For 8 crystals of space group P4/mmm, the density, basal-plane product of resistivity and mean free path, basal-plane Drude plasma energy and mean nearest-neighbour distance were calculated with PBEsol, using VASP. The values are collected below.

| crystal | density (g/cm³) | basal-plane product of resistivity and mean free path (×10⁻¹⁶ Ω m²) | basal-plane Drude plasma energy (eV) | mean nearest-neighbour distance (Å) |
|---|---|---|---|---|
| Al3NiRh2 | 7.527 | 13.2 | 5.11 | 2.53 |
| Ti3Zn2W | 8.300 | 9.8 | 4.09 | 2.70 |
| TaAl4W | 8.362 | 8.1 | 5.21 | 2.70 |
| TaAl2Ru3 | 10.613 | 14.1 | 4.99 | 2.62 |
| HfTaC2 | 13.830 | 10.1 | 6.44 | 2.25 |
| Ru2WMo | 13.836 | 4.0 | 9.13 | 2.72 |
| CoAu | 15.370 | 7.0 | 6.66 | 2.68 |
| CuPt | 16.176 | 5.9 | 6.99 | 2.63 |

In most cases a crystal whose basal-plane product of resistivity and mean free path is larger than another's has a mean nearest-neighbour distance that is smaller. One case against the tendency: Ti3Zn2W has a basal-plane product of resistivity and mean free path of 9.8 ×10⁻¹⁶ Ω m² and CuPt one of 5.9 ×10⁻¹⁶ Ω m², but the mean nearest-neighbour distance of Ti3Zn2W (2.70 Å) is larger than that of CuPt (2.63 Å).